# Computed change in volume per atom and distance to the site's neighbours for point defects in crystals that contain aluminium

For 9 point defects in crystals that contain aluminium, the change in volume per atom and distance to the site's neighbours given below were obtained from PET-MAD-S 1.6 calculations carried out in UPET 0.3.1.

\begin{tabular}{lrrrr}
\hline
crystal & crystal structure & defect & change in volume (\%) & mean distance to neighbours (Å) \\
\hline
Al2Ga4PN5 & P3m1 & Sn-doped, cell of 48 atoms & 1.7 & 2.070 \\
TiTa2AlC2 & P3m1 & 25\% Nb & 0.2 & 2.154 \\
AlCo & CsCl type & Ge-doped, cell of 32 atoms & 0.2 & 2.426 \\
AlGa4Sb5 & R3m & Ge-doped, cell of 30 atoms & -1.6 & 2.453 \\
AlInAs2 & P-3m1 & Be-doped, cell of 36 atoms & -0.8 & 2.568 \\
AlGa2InAs4 & Pm & 12.5\% Se & 1.2 & 2.620 \\
InAlSb2 & R3m & Ge-doped, +0.75\% biaxial strain in the (0001) plane, cell of 28 atoms & 0.1 & 2.731 \\
Al & fcc & 3.7\% In & 2.4 & 2.901 \\
Mg5Al3 & C2 & 20\% Cd & -0.5 & 3.027 \\
\hline
\end{tabular}

Neither a rising nor a falling trend of the distance to the site's neighbours with the change in volume per atom can be identified in these data. Among these crystals, Mg5Al3 with 20% Cd has the largest distance to the site's neighbours (3.027 Å) and Sn-doped Al2Ga4PN5 the smallest distance to the site's neighbours (2.070 Å).